**Computed minimum direct gap, density and volume per atom of selected crystals of four elements**

Each row of the table is one of 6 crystals of four elements. The columns give the minimum direct gap, density and volume per atom. All entries were obtained with PBEsol in VASP.

| crystal | minimum direct gap (eV) | density (g/cm³) | volume per atom (Å³) |
|---|---|---|---|
| YScTa2O8 (P2) | 4.18 | 7.149 | 12.074 |
| MgHf2CdO6 (R3) | 3.69 | 8.098 | 12.091 |
| ZrHf2TiO8 (P2) | 3.02 | 6.508 | 13.269 |
| Sr2TaInO6 (Fm-3m) | 4.21 | 6.914 | 13.617 |
| Ga3In4As2P5 (R3m) | 0.43 | 4.837 | 23.865 |
| K2YCuI6 (Fm-3m) | 2.22 | 4.292 | 38.382 |

The table shows a tendency. A higher density usually comes with a smaller volume per atom. An exception appears with MgHf2CdO6 and YScTa2O8. With 8.098 g/cm³, MgHf2CdO6 has the higher density, while YScTa2O8 has 7.149 g/cm³. The volume per atom of MgHf2CdO6, 12.091 Å³, is larger than the 12.074 Å³ of YScTa2O8. MgHf2CdO6 has the larger volume per atom of the two. It is nevertheless the denser one. Its atoms are heavier on average: 59.0 u against 52.0 u for YScTa2O8. Density is mean atomic mass over volume per atom. The heavier atoms therefore explain the difference. The volume per atom ranges from 12.074 Å³ for YScTa2O8 to 38.382 Å³ for K2YCuI6.